Below are effective hole mass and lattice parameter a of 9 crystals of space group R-3c. All values come from PBEsol calculations run in ABINIT.

| crystal | hole mass (mₑ) | a (Å) |
|---|---|---|
| IrF3 | 2.094 | 4.947 |
| SO3 | 1.841 | 4.345 |
| LiNbO3 | 1.802 | 5.179 |
| AlInO3 | 1.770 | 5.178 |
| ScBO3 | 1.649 | 4.753 |
| Ga2O3 | 1.373 | 5.000 |
| LuBO3 | 1.264 | 4.907 |
| AlH3 | 1.049 | 4.347 |
| Ga2S3 | 0.552 | 6.129 |

IrF3 has the largest effective hole mass (2.094 mₑ), Ga2S3 the smallest (0.552 mₑ). This table shows no consistent relation between the lattice parameter a and the effective hole mass.